The table lists the volume per atom and band gap of 9 crystals that contain oxygen, calculated with optB88-vdW in VASP 6.6.1. Mean atomic masses come from the formulas, not from the calculations.

```
crystal   structure  mean atomic mass (u)  volume per atom (Å³)  band gap (eV)
Hf2CO          R-3m                  96.2                 12.24          0.000
ZrHfSO        P-6m2                  79.4                 14.83          0.000
Ba3GaO        Pm-3m                  99.5                 31.64          0.000
MoO2            R3m                  42.6                 11.42          0.560
Ta2O5        I4/mmm                  63.1                 19.19          1.705
AlInO3         Imma                  38.0                 10.19          1.779
Ge2Bi2O7      Fd-3m                  61.4                 12.37          2.137
CaTiO3          R3c                  27.2                 11.49          2.797
YAlO3          R-3c                  32.8                 10.24          5.092
```

On the whole, the band gap is smaller where the mean atomic mass is higher. Compare Ta2O5 and MoO2: the mean atomic mass of Ta2O5 is higher (63.1 u against 42.6 u), but its band gap is larger (1.705 eV against 0.560 eV).